What we had here were 12 crystals that contain arsenic, and for each of them we calculated the volume per atom and elastic constant C13 with SevenNet-0, using SevenNet.

| crystal | structure | volume per atom (Å³) | C13 (GPa) |
|---|---|---|---|
| In2BAs2P | I-4m2 | 22.077 | 48.8 |
| Al2GaAs3 | P3m1 | 23.591 | 38.8 |
| MoAs | I4_1md | 16.423 | 134.8 |
| Al2AsP | P-4m2 | 22.110 | 66.4 |
| SrMnNiAs2 | I-4m2 | 19.169 | 42.6 |
| CaAgAs | P6_3/mmc | 22.625 | 32.1 |
| Rb4AsF | R-3m | 34.352 | 13.2 |
| CdGeAs2 | I-42d | 26.414 | 42.1 |
| LaMnAs | P4/nmm | 20.932 | 37.9 |
| Ga6AsP5 | R3 | 21.297 | 47.0 |
| Al3GaSb2As2 | P3m1 | 26.859 | 35.1 |
| Mg2CuAgAs2 | P-4m2 | 18.137 | 59.7 |

The largest volume per atom in the table belonged to Rb4AsF (34.352 Å³), and the smallest volume per atom belonged to MoAs (16.423 Å³). We saw elastic constant C13 run against volume per atom in the main, so that a larger volume per atom usually went with a lower elastic constant C13. Al2AsP and SrMnNiAs2 were among the cases that broke the trend. With 22.110 Å³, Al2AsP had a volume per atom that was larger than the 19.169 Å³ of SrMnNiAs2, and still its elastic constant C13 of 66.4 GPa was higher than the 42.6 GPa of SrMnNiAs2. Calculations like these did not tell us whether all of these crystals can be made, and some of them exist only on paper.